## Computed bulk modulus, Fermi velocity and elastic constant C44: crystals of two elements

Each row of the table below is one of 16 crystals of two elements. The columns give the bulk modulus, Fermi velocity and elastic constant C44, which we calculated with PBEsol in the unnamed plane-wave code.

```
crystal     structure  bulk modulus (GPa)  mean Fermi velocity (×10⁵ m/s)  C44 (GPa)
RbIn            Fd-3m                16.1                             4.2          7
Cd2Ge    antifluorite                56.6                             9.5         12
Cd3Cu      Cu3Au type                82.0                            12.1         20
LaAg        CsCl type                57.6                             4.7         24
CuO       zinc blende               159.1                             2.8         35
Cd3Pd      Cu3Au type               103.1                            12.2         48
ZrAu2          I4/mmm               167.8                             2.5         69
NbC       zinc blende               218.8                             5.4         74
Cr2Al          I4/mmm               199.5                             2.7         88
ZrOs        CsCl type               225.1                             9.4         96
InPt3      Cu3Au type               228.8                             3.9         97
VB          rock salt               248.3                             4.3        104
AlCu2          I4/mmm               146.2                            10.3        107
TiNi3      Cu3Au type               216.4                             2.0        134
TaRe2       CdI2 type               324.5                             6.3        143
VIr3       Cu3Au type               355.1                             4.6        290
```

The Fermi velocity was highest for Cd3Pd at 12.2 ×10⁵ m/s and lowest for TiNi3 at 2.0 ×10⁵ m/s. We looked for a trend between the bulk modulus and the Fermi velocity and did not find one in this table.